# Computed Poisson's ratio, volume per atom, Debye temperature and minimum optical phonon frequency for crystals that contain nickel

The table holds 10 crystals that contain nickel with their Poisson's ratio, volume per atom, Debye temperature and minimum optical phonon frequency, all calculated with PET-OMat-S using UPET.

```
crystal      structure  Poisson's ratio  volume per atom (Å³)  elastic Debye temperature (K)  min. optical phonon at Γ (cm⁻¹)
FeNi4             C2/m             0.26                10.937                         481.71                           157.78
MnFe2Co3Ni2       Pmmm             0.23                11.133                         454.85                           147.07
MnFeNi5Ir         Pmm2             0.27                11.667                         437.84                           123.77
Fe5Ni             C2/m             0.31                11.572                         421.16                           146.45
NiRu3Si8         Pm-3m             0.36                14.824                         415.36                            86.05
Co3Ni2Pd3         Pmm2             0.30                12.651                         380.08                            59.72
Fe3Ni5PdPt3         Pm             0.27                12.828                         363.77                            78.40
Fe2NiPt5        I4/mmm             0.25                14.327                         322.05                            57.62
HfNiPt2Si4          Pm             0.39                15.499                         251.74                            75.45
NiHg2           P4/mmm             0.32                20.410                         188.03                            51.34
```

Where the Debye temperature is higher, the volume per atom is usually smaller. The rule is not strict. NiRu3Si8 and Fe3Ni5PdPt3 do not fit the trend: Debye temperature 415.36 K against 363.77 K, yet volume per atom 14.824 Å³ against 12.828 Å³, so the volume per atom of NiRu3Si8 is larger. NiHg2 has the largest volume per atom in the table (20.410 Å³), and FeNi4 has the smallest volume per atom (10.937 Å³).